Table of densities of states near the Fermi level for crystals of four elements

I have now computed densities of states near the Fermi level for 7 crystals of four elements with PW91, running GPAW, and the results are collected in the following table. All structures were relaxed beforehand with PBE, and I kept them fixed for the calculations reported here. Unlike the other columns, the mean atomic mass needs no calculation beyond the formula.

```
crystal             mean atomic mass (u)  DOS within 0.2 eV of the Fermi level (states/eV per atom)
LuNi2B2C (I4/mmm)                  54.33                                                       0.50
ZrAu2PbSe4 (Imm2)                 126.03                                                       0.21
Cr2WMoN4 (P3m1)                    54.98                                                       0.57
BaHfInSn2 (Cmmm)                  133.61                                                       0.65
MnCoNi3Pt3 (P-4m2)                109.40                                                       1.08
NiPtSiGe (P2_1/m)                  88.62                                                       0.37
GaIn3Ag3Au (Amm2)                 116.85                                                       0.32
```

In this table, the density of states near the Fermi level and the mean atomic mass show no clear connection.